For 13 crystals of space group Pm-3m, the elastic constant C44 and mean nearest-neighbour distance were calculated with SevenNet-0 using SevenNet 0.13.0, and the results are collected in the following table. The mean atomic mass given in the table is not a calculated result but follows directly from the chemical formula.

| crystal | C44 (GPa) | mean nearest-neighbour distance (Å) | mean atomic mass (u) |
|---|---|---|---|
| Ga3AlN4 | 202.32 | 2.11 | 36.5 |
| Mn4N | 51.44 | 2.03 | 46.8 |
| Zr3CrN4 | 81.43 | 2.27 | 47.7 |
| Ca3InO | 36.00 | 2.64 | 50.2 |
| CoPd3Si8 | 18.80 | 2.36 | 50.2 |
| Fe13Si3 | 107.53 | 2.44 | 50.6 |
| Zr3InN4 | 62.45 | 2.31 | 55.6 |
| Na3AuO | 18.02 | 2.51 | 56.4 |
| Sr3InO | 27.44 | 2.82 | 78.7 |
| Lu3ZrS4 | 4.20 | 2.67 | 93.0 |
| Ba3InO | 15.43 | 3.00 | 108.6 |
| Sn | 8.06 | 3.09 | 118.7 |
| Ta4N | 15.10 | 2.34 | 147.6 |

In these crystals, a higher elastic constant C44 generally goes along with a lower mean atomic mass. Comparing Fe13Si3 with Mn4N shows a departure from the tendency: Fe13Si3 has the higher elastic constant C44 (107.53 GPa versus 51.44 GPa) but the higher mean atomic mass (50.6 u versus 46.8 u). The two ends of the range in elastic constant C44 are marked by Ga3AlN4, with 202.32 GPa, and by Lu3ZrS4, with 4.20 GPa.